# The mean nearest-neighbour distance, density and minimum direct gap of crystals of three elements

The table below listed the mean nearest-neighbour distance, density and minimum direct gap of 8 crystals of three elements, all calculated with optB88-vdW in CP2K.

```
crystal	structure	mean nearest-neighbour distance (Å)	density (g/cm³)	minimum direct gap (eV)
Li2W2O7	P-1	1.837	6.000	3.646
LaCuO2	R-3m	1.989	5.251	2.769
GaInO3	P6_3/mmc	2.020	6.401	1.439
InAgO2	R-3m	2.140	6.845	0.878
CaZrO3	cubic perovskite	2.240	4.204	3.678
ScAuSn	half-Heusler	2.823	8.643	1.318
Ca2PI	R-3m	2.989	3.328	1.969
PbBi2Te4	R-3m	3.205	7.314	0.538
```

On the whole, the minimum direct gap was smaller where the density was higher. This did not hold for Li2W2O7 and Ca2PI. Although the density was higher for Li2W2O7 (6.000 g/cm³) than for Ca2PI (3.328 g/cm³), the minimum direct gap of Li2W2O7 (3.646 eV) was larger than that of Ca2PI (1.969 eV). We split the table into the 5 crystals that contain oxygen and the others. The mean minimum direct gap was 2.482 eV for the first group and 1.275 eV for the second.